Calculated density and Young's modulus of crystals with the zinc-blende structure

The table below lists the density and Young's modulus of 7 crystals with the zinc-blende structure, as calculated with PBEsol+D3(BJ) in SIESTA.

| crystal | density (g/cm³) | Young's modulus (GPa) |
|---|---|---|
| MgO | 2.788 | 111.7 |
| GaSb | 5.645 | 81.4 |
| InAs | 5.645 | 69.1 |
| MgSe | 3.310 | 40.5 |
| HgTe | 7.938 | 37.2 |
| HgS | 7.659 | 36.2 |
| CdSe | 5.875 | 35.2 |

The highest density in the table is found for HgTe, at 7.938 g/cm³, and the lowest density for MgO, at 2.788 g/cm³. The density and the Young's modulus are seen to move in opposite directions in most cases, so that crystals with a higher density tend to show a lower Young's modulus. The trend does not hold for HgTe and CdSe: although HgTe has the higher density of the two (7.938 g/cm³ against 5.875 g/cm³), its Young's modulus of 37.2 GPa is higher than the 35.2 GPa of CdSe.